The volume per atom and density of 16 crystals of space group P4/mmm in this table come from PET-OMat-S calculations in UPET 0.3.1. Mean atomic masses come from the formulas, not from the calculations.

| crystal | volume per atom (Å³) | density (g/cm³) | mean atomic mass (u) |
|---|---|---|---|
| Au4BN2Cl | 16.319 | 11.0 | 108 |
| ZrHfPb2O6 | 14.499 | 8.9 | 78 |
| LiCdPd6 | 15.548 | 10.1 | 95 |
| Al2CuRh | 13.446 | 6.8 | 55 |
| Sr6SbPN2 | 27.363 | 4.3 | 71 |
| Na2Li4HgPb | 21.337 | 4.7 | 60 |
| NiHg | 15.617 | 13.8 | 130 |
| TiCrPb2O6 | 12.230 | 8.3 | 61 |
| TiTa | 17.993 | 10.6 | 114 |
| FeCo3 | 11.096 | 8.7 | 58 |
| Zn2Al3Ni5 | 12.018 | 7.0 | 51 |
| Fe5Co4Pt | 11.982 | 9.8 | 71 |
| Pr2MgSnO6 | 12.939 | 6.7 | 52 |
| Ca2SnPCl3 | 27.338 | 2.9 | 48 |
| TiW | 16.570 | 11.6 | 116 |
| La2In8Rh | 25.736 | 7.6 | 118 |

Of all crystals here, NiHg has the highest density and Ca2SnPCl3 the lowest. Crystals with a higher density mostly have a higher mean atomic mass as well.

LiCdPd6 does not fit this trend. Its density is higher than that of La2In8Rh (10.1 g/cm³ against 7.6 g/cm³), yet its mean atomic mass is lower (95 u against 118 u). More room per atom explains why La2In8Rh is less dense than LiCdPd6 even with heavier atoms: the volume per atom is 25.736 Å³ for La2In8Rh and 15.548 Å³ for LiCdPd6.